Formation energy and mean nearest-neighbour distance for crystals of space group R3 that contain silicon: calculated values

The table below lists formation energy and mean nearest-neighbour distance for 11 crystals of space group R3 that contain silicon, all calculated with PBEsol in VASP.

\begin{tabular}{lrr}
\hline
crystal & formation energy (eV/atom) & mean nearest-neighbour distance (Å) \\
\hline
Co3PdSi4 & -0.614 & 2.33 \\
Co6NiPdSi8 & -0.652 & 2.31 \\
MgHgSi2O6 & -2.265 & 1.86 \\
Co8Si7Ge & -0.673 & 2.30 \\
Co3NiSi4 & -0.693 & 2.31 \\
Mg2HfSiO6 & -3.034 & 1.88 \\
Co3RuSi4 & -0.688 & 2.31 \\
Pd3PtSi4 & -0.463 & 2.50 \\
ZnCdSi2Se6 & -0.367 & 2.42 \\
Co3PtSi4 & -0.623 & 2.34 \\
CrFeCo6Si8 & -0.632 & 2.29 \\
\hline
\end{tabular}

For the formation energy, the extremes are ZnCdSi2Se6 (−0.367 eV/atom) and Mg2HfSiO6 (−3.034 eV/atom). If you compare crystals two at a time, the one with the larger mean nearest-neighbour distance mostly also has the higher formation energy. The tendency does not hold for Co3NiSi4 and CrFeCo6Si8. The mean nearest-neighbour distance is 2.31 Å for Co3NiSi4 and 2.29 Å for CrFeCo6Si8, while the formation energy is −0.693 eV/atom and −0.632 eV/atom respectively, so the formation energy of Co3NiSi4 is lower. Averaged over the 7 crystals that contain cobalt, the formation energy is −0.654 eV/atom, compared with −1.532 eV/atom for the rest.